## Table of transverse speed of sound and lattice parameter a across crystals of the CsCl type

The following table gives calculated transverse speed of sound and lattice parameter a for 11 crystals of the CsCl type. The calculations used r2SCAN and were carried out in VASP 6.6.1.

| crystal | transverse speed of sound (km/s) | a (Å) |
|---|---|---|
| VRu | 3.05 | 2.99 |
| AlIr | 2.87 | 2.99 |
| PdSi | 1.78 | 3.04 |
| TiOs | 3.29 | 3.08 |
| ScRu | 2.77 | 3.20 |
| ScRh | 2.81 | 3.22 |
| ZrRu | 3.11 | 3.26 |
| ScCd | 2.54 | 3.53 |
| CsCl | 1.68 | 4.14 |
| InI | 1.14 | 4.22 |
| CsAu | 1.07 | 4.28 |

The table shows an inverse tendency between transverse speed of sound and lattice parameter a. A higher transverse speed of sound mostly comes with a smaller lattice parameter a. When ZrRu and PdSi are compared, the tendency is reversed: ZrRu has the higher transverse speed of sound, 3.11 km/s against 1.78 km/s, yet its lattice parameter a is larger, 3.26 Å against 3.04 Å.